# Table of change in volume per atom and distance to the site's neighbours for a set of point defects in crystals that contain silicon

The following table gives calculated values for 9 point defects in crystals that contain silicon. The change in volume per atom and distance to the site's neighbours were computed with MACE-MPA-0, and all runs were performed with MACE.

```
crystal	crystal structure	defect	change in volume (%)	mean distance to neighbours (Å)
Si5Ge3SnC3	P3m1	Bi-doped, cell of 36 atoms	1.925	2.67
SiO2	I-42d	25% Bi	4.347	2.15
WSi2	I4/mmm	5.56% Cr	0.008	2.61
SiGeO4	I-4	Ga-doped, +2.25% biaxial strain in the (001) plane, cell of 24 atoms	0.902	1.84
Si3Ge11	R3m	Al-doped, cell of 42 atoms	0.614	2.49
Si	I-43m	2.17% P	-0.801	2.37
Si7Ge	Amm2	As-doped, cell of 32 atoms	-0.272	2.45
Si3Ge3Sn4	Imm2	12.5% Al	-1.661	2.59
Si2GeSnO8	Pm	Sb-doped, cell of 48 atoms	0.559	2.00
```

Among all entries, the change in volume per atom is largest for SiO2 with 25% Bi, with 4.347 %, and smallest for Si3Ge3Sn4 with 12.5% Al, with -1.661 %. Within this set of crystals, the change in volume per atom gives no reliable indication of the distance to the site's neighbours. The 3 crystals that contain oxygen have a mean change in volume per atom of 1.936 %, compared with -0.031 % for the others.